This screening covered 14 crystals that contain scandium. Their elastic constant C33 and band gap were computed with PBE+D3(BJ) in the unnamed plane-wave code and are collected in the table.

| crystal | C33 (GPa) | band gap (eV) |
|---|---|---|
| Sc2Br3F3 (R3) | 18.06 | 3.03 |
| Sc2Br3Cl3 (R3) | 20.42 | 3.05 |
| Sc2I3Br3 (R3) | 21.40 | 2.05 |
| Sc2SeS2 (P-3m1) | 39.91 | 1.12 |
| ScInSe3 (P3m1) | 42.88 | 1.03 |
| ScNbSe4 (P-6m2) | 48.64 | 0.00 |
| ScSbTe2S (R3m) | 50.10 | 0.71 |
| ScNbTe4 (P-6m2) | 54.60 | 0.00 |
| ScBiTe2Se (R3m) | 64.67 | 0.32 |
| Sc2TeSe (P3m1) | 79.85 | 0.00 |
| ScAgO2 (P4/mmm) | 88.54 | 0.00 |
| ScInCS (P3m1) | 90.22 | 1.02 |
| ScInGeS (P3m1) | 115.09 | 0.00 |
| ScInSiS (P3m1) | 126.87 | 0.00 |

Sorting the table by band gap shows the elastic constant C33 mostly decreasing as the band gap increases. The rule does not hold for every pair. Although ScInCS has the larger band gap (1.02 eV, compared with 0.00 eV for ScNbSe4), its elastic constant C33 of 90.22 GPa is higher than the 48.64 GPa of ScNbSe4. Band gaps calculated with PBE+D3(BJ) are usually smaller than measured ones.